## Maximum zone-centre phonon frequency without LO shift, formation energy and mean nearest-neighbour distance of crystals that contain fluorine: calculated values

Calculations with PET-MAD-S 1.6 in UPET 0.3.1 were made for 12 crystals that contain fluorine, and the maximum zone-centre phonon frequency without LO shift, formation energy and mean nearest-neighbour distance obtained from them are listed below.

```
crystal             max. phonon at Γ, no LO shift (cm⁻¹)  formation energy (eV/atom)  mean nearest-neighbour distance (Å)
Be3CdF8 (C2/m)                                     787.2                     -2.9843                                 1.70
KGaF4 (I-4m2)                                      626.5                     -2.9261                                 1.94
Cs3Br2F (P-6m2)                                    155.7                     -2.3007                                 3.39
K2MgCl2F2 (I4/mmm)                                 556.0                     -2.7018                                 2.25
CaLiAlF6 (P312)                                    577.0                     -3.8821                                 1.88
LiAgF2 (Cm)                                        511.7                     -2.1307                                 2.06
PbBIF4 (F-43m)                                    1006.6                     -2.4271                                 1.94
LaMg2Te3F (P-6m2)                                  279.1                     -1.9150                                 2.83
AlSnS2F (P4/mmm)                                   510.0                     -1.4768                                 2.31
RbWP2F (P4/mmm)                                    382.9                     -0.6718                                 2.49
CdCuPF (P-6m2)                                     332.6                     -0.7426                                 2.26
Ba2GePbF12 (C2/m)                                  628.0                     -3.1873                                 2.04
```

Of all the crystals listed, RbWP2F had the highest formation energy and CaLiAlF6 the lowest. In most cases, a crystal with a larger mean nearest-neighbour distance than another also had a higher formation energy. This did not hold for Cs3Br2F and CdCuPF. The mean nearest-neighbour distance of Cs3Br2F was larger (3.39 Å against 2.26 Å), while its formation energy was lower (-2.3007 eV/atom against -0.7426 eV/atom). A similar mean nearest-neighbour distance did not mean a similar formation energy. The crystals K2MgCl2F2 and CdCuPF had a mean nearest-neighbour distance of 2.25 Å and 2.26 Å, but a formation energy of -2.7018 eV/atom and -0.7426 eV/atom. It should be kept in mind that some of these crystals existed only on paper, and calculations of this kind did not establish whether each could be made.